Below you will find 11 hydrogen interstitials in crystals that contain silicon with their maximum shift of a host atom and defect formation energy, all of them computed with PBE in Quantum ESPRESSO 7.5.

| crystal | crystal structure | defect | max. shift of a host atom (Å) | defect formation energy (eV) |
|---|---|---|---|---|
| Si3N4 | P31c | H interstitial, cell of 29 atoms | 0.250 | 3.92 |
| Si3Ge3N8 | P-6 | H interstitial, cell of 29 atoms | 0.216 | 2.88 |
| SiGeO4 | Cmmm | H interstitial, cell of 25 atoms | 0.194 | 2.80 |
| Si5GeN8 | I-4 | H interstitial, cell of 29 atoms | 0.276 | 2.74 |
| SiO2 | C2 | H interstitial, cell of 25 atoms | 0.003 | 2.25 |
| SiGe5N8 | Pm | H interstitial, cell of 29 atoms | 0.309 | 2.11 |
| W2MoSi6 | Fmmm | H interstitial, cell of 28 atoms | 0.153 | 1.48 |
| Mo3Si | Pm-3n | H interstitial, cell of 33 atoms | 0.119 | 1.11 |
| CoMoSi | half-Heusler | H interstitial, cell of 25 atoms | 0.161 | 0.79 |
| Si | Ia-3 | H interstitial, cell of 33 atoms | 0.106 | 0.67 |
| TiSiC2 | P6_3mc | H interstitial, cell of 33 atoms | 0.833 | 0.59 |

In this table, the maximum shift of a host atom and the defect formation energy are not related in any clear way. The smallest maximum shift of a host atom belongs to the H interstitial in SiO2, at 0.003 Å. The largest belongs to the H interstitial in TiSiC2, at 0.833 Å.

The energies refer to neutral defects, with the pure elements as the source and sink for atoms.